## Computed density and band gap for crystals that contain hydrogen

Here I report calculated density and band gap for 15 crystals that contain hydrogen. All values come from rVV10 calculations carried out in VASP.

```
crystal   structure  density (g/cm³)  band gap (eV)
CoPbH3         Cmcm              7.6           0.00
FePtH4O4       P2/m              5.9           0.00
MnFeH4O4       P2/m              3.4           0.21
CoH2O2         C2/m              3.8           0.34
TeH5C5N3        P-1              2.3           1.00
NiH2O2         C2/m              3.9           1.09
H2C3S2       P2_1/c              1.8           1.23
H8C14N         C2/c              1.4           1.43
H5C7           P2_1              1.3           2.66
H4SeCN2     P-42_1m              1.9           3.08
H4SeCN2      P2_1/c              2.0           3.33
H3CBr        P2_1/c              2.4           4.03
H4CN2O       P2_1/c              1.4           4.42
H4CN2O      P-42_1m              1.4           4.75
H4CN2O         Pnma              1.6           4.95
```

Among the crystals, 10 contain carbon. Their mean band gap is 3.09 eV, compared with 0.33 eV for the others. A higher density mostly goes along with a smaller band gap in this set. An exception is found for H3CBr and H2C3S2: the density of H3CBr is higher (2.4 g/cm³ against 1.8 g/cm³), yet its band gap is larger (4.03 eV against 1.23 eV).